The table below lists the maximum zone-centre phonon frequency without LO shift, elastic constant C12, elastic constant C33 and elastic constant C13 of 10 crystals of space group R3m, all calculated with MACE-MPA-0 in MACE 0.3.16.

```
crystal      max. phonon at Γ, no LO shift (cm⁻¹)  C12 (GPa)  C33 (GPa)  C13 (GPa)
BaAlInO4                                   722.00      89.35        242      93.31
ZrGeC2                                     582.26     239.00        187      86.61
MgRh4O8                                    532.19     108.28        135      84.98
TaWCN                                      496.13     327.27        440     242.69
KNbS3                                      363.52      42.26         61      23.99
Al4GaBiAs4                                 344.62      51.25        118      44.02
Pt4TeS7                                    329.48      37.90         96      37.90
Ga3In4As5P2                                321.42      38.71        109      31.90
KAgO                                       303.22      30.98         38      27.72
Co3Ag3Sn2                                  200.42     113.25         70      65.99
```

No crystal in the table exceeds TaWCN in elastic constant C12 (327.27 GPa), and none falls below KAgO (30.98 GPa). Compare the elastic constant C13 with the elastic constant C12: where one is higher, the other is usually higher too. Compare BaAlInO4 with Co3Ag3Sn2. Although BaAlInO4 has the higher elastic constant C13 of the two (93.31 GPa against 65.99 GPa), its elastic constant C12 of 89.35 GPa is lower than the 113.25 GPa of Co3Ag3Sn2. ZrGeC2 (86.61 GPa) and MgRh4O8 (84.98 GPa) are close in elastic constant C13, yet they stand well apart in elastic constant C12, at 239.00 GPa and 108.28 GPa.